# Table of minimum direct gap, mean nearest-neighbour distance and density for crystals of three elements

The table lists the minimum direct gap, mean nearest-neighbour distance and density of 7 crystals of three elements, as calculated with r2SCAN+rVV10 in the unnamed plane-wave code.

```
crystal  structure  minimum direct gap (eV)  mean nearest-neighbour distance (Å)  density (g/cm³)
PtSnSe4       Imma                      0.6                               2.5481            6.995
W2TeSe3       P3m1                      1.2                               2.5662            9.289
MgCo2O4       Pmmn                      1.5                               1.9061            5.208
MgZnO2        R-3m                      3.7                               2.1033            5.357
TaGaO4        P2/c                      4.3                               1.9215            8.279
ZrHfO4        Pmmn                      4.8                               2.0670            8.327
ThGeO4    I4_1/amd                      4.8                               1.8536            7.143
```

As a rule, crystals whose minimum direct gap is larger have a smaller mean nearest-neighbour distance. One departure is seen for ZrHfO4, whose minimum direct gap of 4.8 eV is larger than the 1.5 eV of MgCo2O4, while its mean nearest-neighbour distance of 2.0670 Å is larger than the 1.9061 Å of MgCo2O4. Among the crystals listed, W2TeSe3 has the largest mean nearest-neighbour distance, at 2.5662 Å, and ThGeO4 the smallest, at 1.8536 Å.